The table lists the band gap and ionisation energy of 6 films with (100) faces, calculated with PBEsol in GPAW. Structural relaxation had been done separately, with r2SCAN.

```
crystal,crystal structure,film,band gap (eV),ionisation energy (eV)
KCdSb(100),P4/nmm,4.8 Å,0.50,2.9
AlGa2P3(100),C2,17.3 Å,1.10,5.4
RbKS3(100),Cmc2_1,11.0 Å,1.33,4.6
Mg5Te3Se2(100),C2/m,9.2 Å,1.47,5.3
Ga2O3(100),C2/m,6.0 Å,2.16,7.2
SiO2(100),rutile,12.6 Å,4.66,8.4
```

Crystals with a higher ionisation energy mostly had a larger band gap as well. One exception was AlGa2P3(100): its ionisation energy was higher than that of RbKS3(100) (5.4 eV against 4.6 eV), yet its band gap was smaller (1.10 eV against 1.33 eV). For ionisation energy, the extremes were SiO2(100) at 8.4 eV and KCdSb(100) at 2.9 eV.